# Calculated band gap and effective electron mass of crystals that contain zinc

The band gap and effective electron mass listed here for 8 crystals that contain zinc are calculated values. We obtained them with LDA in GPAW 26.7.0. The atomic positions and cell shapes were taken from a prior relaxation with rev-vdW-DF2. The column with the mean atomic mass was not calculated. It is simply worked out from the chemical formula.

| crystal | mean atomic mass (u) | band gap (eV) | electron mass (mₑ) |
|---|---|---|---|
| ZnCl2 (R-3m) | 45.4 | 3.83 | 0.341 |
| ZnSnO2 (Aem2) | 54.0 | 1.66 | 0.653 |
| ZnSnO2 (Cm) | 54.0 | 1.64 | 0.650 |
| ZnGeO2 (P4mm) | 42.5 | 1.48 | 0.986 |
| Zn2GePbO4 (P4mm) | 59.3 | 1.14 | 0.720 |
| Zn2Ge3Sn3O8 (P4mm) | 52.0 | 0.84 | 0.664 |
| ZnSnSe2 (R3m) | 85.5 | 0.55 | 0.345 |
| ZnSnSe2 (P-6m2) | 85.5 | 0.31 | 0.478 |

Of the crystals listed, ZnCl2 has the largest band gap (3.83 eV) and ZnSnSe2 (P-6m2) the smallest (0.31 eV). As a rule, the band gap is smaller where the mean atomic mass is higher. This is a tendency, not a strict law. ZnSnO2 (Aem2) and ZnGeO2 are an example where the tendency fails: the mean atomic mass of ZnSnO2 (Aem2) is higher (54.0 u against 42.5 u), and still its band gap, 1.66 eV, is larger than the 1.48 eV found for ZnGeO2. The 5 crystals that contain tin have a mean band gap of 1.00 eV. The others have a mean of 2.15 eV.